# Films with (100) faces that contain oxygen: electron affinity and band gap

This entry collects electron affinity and band gap for 15 films with (100) faces that contain oxygen. None of the values is measured: I calculated all of them in Quantum ESPRESSO 7.5 with PBE.

\begin{tabular}{lrrrr}
\hline
crystal & crystal structure & film & electron affinity (eV) & band gap (eV) \\
\hline
Zn2CdO3(100) & C2 & 10.2 Å & 4.89 & 0.74 \\
TiSnO4(100) & Cmmm & 10.0 Å & 6.46 & 1.02 \\
ZnO(100) & P4\_2/mnm & 8.4 Å & 4.50 & 1.14 \\
LaNbSi2O8(100) & I-4m2 & 3.5 Å & 5.39 & 1.27 \\
LiMnAsO4(100) & I-4 & 12.4 Å & 4.55 & 1.54 \\
TaVO5(100) & Pmn2\_1 & 9.4 Å & 4.93 & 1.62 \\
MgZnO2(100) & Pmn2\_1 & 9.9 Å & 3.65 & 2.10 \\
Mg3ZnO4(100) & I4/mmm & 4.3 Å & 2.66 & 2.28 \\
TiO2(100) & I4\_1/amd & 3.8 Å & 4.76 & 2.64 \\
TiWO5(100) & Pmn2\_1 & 3.8 Å & 4.25 & 2.70 \\
TaSi2BiO8(100) & I-4m2 & 6.9 Å & 3.90 & 2.76 \\
HfGeO4(100) & I-4m2 & 3.9 Å & 4.73 & 3.09 \\
CaTa2O6(100) & P4\_2/mnm & 4.9 Å & 4.28 & 3.47 \\
Al2O3(100) & Pbcn & 14.2 Å & 2.09 & 4.02 \\
SiO2(100) & P2\_1 & 4.4 Å & 3.00 & 5.36 \\
\hline
\end{tabular}

Where one crystal has a larger electron affinity than another, its band gap is usually smaller. The tendency does not hold for HfGeO4(100) and MgZnO2(100): with 4.73 eV the electron affinity of HfGeO4(100) is larger than the 3.65 eV of MgZnO2(100), while the band gap of HfGeO4(100), 3.09 eV, is larger than that of MgZnO2(100), 2.10 eV.